Crystals that contain indium: calculated band gaps

For 12 crystals that contain indium, the band gaps listed here were calculated with PBEsol0, using VASP. Prior to the calculations, r2SCAN was used to relax the crystal structures. Only the mean atomic mass was not calculated, since it follows directly from the formula.

\begin{tabular}{lrr}
\hline
crystal & mean atomic mass (u) & band gap (eV) \\
\hline
AlIn4Sb5 (R3m) & 110 & 0.8 \\
InCuTe2 (I-42d) & 108 & 1.4 \\
InAlN2 (P-4m2) & 42 & 2.9 \\
Al4Ga3InN8 (Cm) & 34 & 4.0 \\
InAlSb2 (P3m1) & 96 & 1.7 \\
ScIn3N4 (P3m1) & 56 & 2.2 \\
GaInAg2Se4 (I-4) & 90 & 1.7 \\
GaInO3 (R-3) & 47 & 4.0 \\
AlIn4As5 (R3m) & 86 & 1.1 \\
GaIn4Sb5 (Imm2) & 114 & 0.7 \\
GaInAs2 (P3m1) & 84 & 1.1 \\
AlGa2In2Sb5 (Imm2) & 100 & 1.2 \\
\hline
\end{tabular}

For the 3 crystals that contain nitrogen, the band gap averages 3.0 eV, whereas the other crystals average 1.5 eV. As a rule, the band gap tends to be smaller where the mean atomic mass is higher. An exception appears with InAlSb2 and GaInAs2. Although InAlSb2 has the higher mean atomic mass (96 u against 84 u), its band gap of 1.7 eV is larger than the 1.1 eV of GaInAs2. A further exception is found for InCuTe2 and AlIn4As5. InCuTe2 has the higher mean atomic mass (108 u against 86 u), yet its band gap of 1.4 eV is larger than the 1.1 eV of AlIn4As5.